The table below lists the in-plane Young's modulus and mean nearest-neighbour distance of 11 sheets that contain aluminium, calculated with PET-MAD-S 1.6 in UPET.

| crystal | in-plane Young's modulus (N/m) | mean nearest-neighbour distance (Å) |
|---|---|---|
| AlInSeS | 65.68 | 2.49 |
| Al2SeS | 80.30 | 2.39 |
| AlGaSe2 | 73.19 | 2.44 |
| ZnAl2P2I2 | 29.80 | 2.39 |
| AlGa2In3Se3S3 | 64.35 | 2.49 |
| ZnAlGaP2I2 | 25.96 | 2.38 |
| Al5GaSe6 | 75.17 | 2.45 |
| AlSe | 76.17 | 2.45 |
| AlGa5Se6 | 73.41 | 2.45 |
| Al2GaIn3Se3S3 | 64.52 | 2.48 |
| Al2TeSe | 63.49 | 2.52 |

The crystals Al2TeSe and ZnAlGaP2I2 mark the two ends of the range in mean nearest-neighbour distance, with 2.52 Å and 2.38 Å, respectively. Within this set, the in-plane Young's modulus shows no evident dependence on the mean nearest-neighbour distance.